The data set covers 9 crystals that contain rubidium. Their density and longitudinal speed of sound are computed values, from rev-vdW-DF2 calculations run in CP2K.

| crystal | density (g/cm³) | longitudinal speed of sound (km/s) |
|---|---|---|
| CsRbPdIBr5 (Imm2) | 4.622 | 2.3 |
| CsRbCd2Br6 (Fm-3m) | 4.504 | 3.2 |
| RbCdBr3 (cubic perovskite) | 4.316 | 3.2 |
| CsRbNaScF6 (P4/nmm) | 3.934 | 4.3 |
| RbF (rock salt) | 3.810 | 3.6 |
| Rb2Ge2I3Cl3 (Pmmm) | 3.717 | 3.2 |
| Rb2Te (antifluorite) | 3.203 | 2.5 |
| Rb2Sr2I3Cl3 (Pmmm) | 3.159 | 3.1 |
| Rb2Ca2BrCl5 (Cmmm) | 2.662 | 4.1 |

The values of longitudinal speed of sound span from 2.3 km/s (CsRbPdIBr5) up to 4.3 km/s (CsRbNaScF6). Sorting by density does not bring the values of longitudinal speed of sound into any recognisable order.

The calculations say nothing about whether all of these crystals can be made. Some have only ever been proposed in theory.